### Formation energy and shear modulus computed for crystals that contain phosphorus

We calculate the formation energy and shear modulus of 6 crystals that contain phosphorus with r2SCAN in VASP, and the following table reports the results.

| crystal | structure | formation energy (eV/atom) | shear modulus (GPa) |
|---|---|---|---|
| CdP4 | P2_1/c | -0.1381 | 32.86 |
| Ag3PSe4 | Pmn2_1 | -0.1597 | 12.66 |
| In2AsP | Pmn2_1 | -0.3768 | 31.83 |
| NiP2 | Pa-3 | -0.4180 | 115.20 |
| PdP2 | Pa-3 | -0.4447 | 99.58 |
| PtP2 | Pa-3 | -0.7965 | 131.96 |

PtP2 shows the highest shear modulus in the table (131.96 GPa), while Ag3PSe4 shows the lowest (12.66 GPa). A higher shear modulus tends to go with a lower formation energy in this table. CdP4 and Ag3PSe4 depart from the trend. With a shear modulus of 32.86 GPa, CdP4 exceeds Ag3PSe4 (12.66 GPa), yet the formation energy of CdP4, -0.1381 eV/atom, is higher than that of Ag3PSe4, -0.1597 eV/atom. Replacing one element by the next heavier member of its group does not shift the shear modulus consistently: NiP2 115.20 GPa, PdP2 99.58 GPa, PtP2 131.96 GPa.